What follows are calculated minimum direct gaps for 9 crystals that contain aluminium. I did the calculations in ABINIT 10.8.3 at the PBEsol level. Keep in mind where the structures come from. They were relaxed earlier with PBE. A note on the mass column. No calculation is needed for it. It comes from the chemical formula alone.

| crystal | minimum direct gap (eV) | mean atomic mass (u) |
|---|---|---|
| Sc5Al3N8 (Pm) | 0.41 | 26.11 |
| Ba2NbAlO6 (P4/mmm) | 0.80 | 49.05 |
| InAlN2 (Pmn2_1) | 0.96 | 42.45 |
| Al2SnPbO6 (Imm2) | 1.58 | 47.59 |
| YAlN2 (R3m) | 2.35 | 35.98 |
| YAl3N4 (P3m1) | 2.56 | 28.23 |
| LuAlO3 (R3m) | 3.53 | 49.99 |
| AlGaO3 (R-3) | 3.85 | 28.94 |
| Al2O3 (R-3) | 5.61 | 20.39 |

For Al2O3 the minimum direct gap is 5.61 eV. No crystal in the table goes above that. For Sc5Al3N8 it is 0.41 eV, and none goes below. In this table, knowing the minimum direct gap of a crystal tells you little about its mean atomic mass. The two are not clearly linked. In this table, 5 crystals contain oxygen. Their mean minimum direct gap is 3.07 eV. The remaining crystals average 1.57 eV.